# Calculated ionisation energy, band gap and electron affinity of single layers

Using GPAW and RPBE, we calculated the ionisation energy, band gap and electron affinity of 14 single layers, and the table that follows lists them for each crystal. The structures entering these calculations come from an earlier relaxation with PBEsol.

\begin{tabular}{lrrr}
\hline
crystal & ionisation energy (eV) & band gap (eV) & electron affinity (eV) \\
\hline
AlB3N4 & 5.41 & 4.6 & 0.83 \\
BN & 5.62 & 4.7 & 0.95 \\
AlN & 5.19 & 3.7 & 1.54 \\
Al3BN4 & 5.22 & 3.4 & 1.81 \\
Mo2SeS3 & 5.62 & 1.7 & 3.91 \\
Sb2Se3 & 5.03 & 0.8 & 4.20 \\
CrSiTe3 & 4.79 & 0.4 & 4.35 \\
CrGeTe3 & 4.76 & 0.3 & 4.47 \\
SnSeS & 6.05 & 1.1 & 4.99 \\
ZrPtSn2S8 & 6.40 & 1.2 & 5.22 \\
Hf2SnS6 & 6.45 & 1.2 & 5.28 \\
Hf2TiS6 & 6.04 & 0.6 & 5.43 \\
ZrTe2O8 & 8.44 & 2.8 & 5.69 \\
ZrMoS4 & 6.09 & 0.0 & 6.07 \\
\hline
\end{tabular}

There is a general tendency in the table for the electron affinity to decrease as the band gap increases. Not every pair follows the trend. Compare ZrTe2O8 and CrSiTe3: the band gap is 2.8 eV for ZrTe2O8 and 0.4 eV for CrSiTe3, while the electron affinity is 5.69 eV and 4.35 eV, so here the electron affinity is larger for the crystal whose band gap is larger.

Another counterexample is found in Hf2SnS6 and CrGeTe3, since Hf2SnS6 has the larger band gap of the two (1.2 eV, compared with 0.3 eV for CrGeTe3) and yet its electron affinity, 5.28 eV, is larger than the 4.47 eV of CrGeTe3. Of all the crystals here, BN has the largest band gap (4.7 eV), while ZrMoS4 has the smallest (0.0 eV). For the 4 crystals in the table that contain nitrogen, the band gap averages 4.1 eV. The other crystals have a mean band gap of 1.0 eV.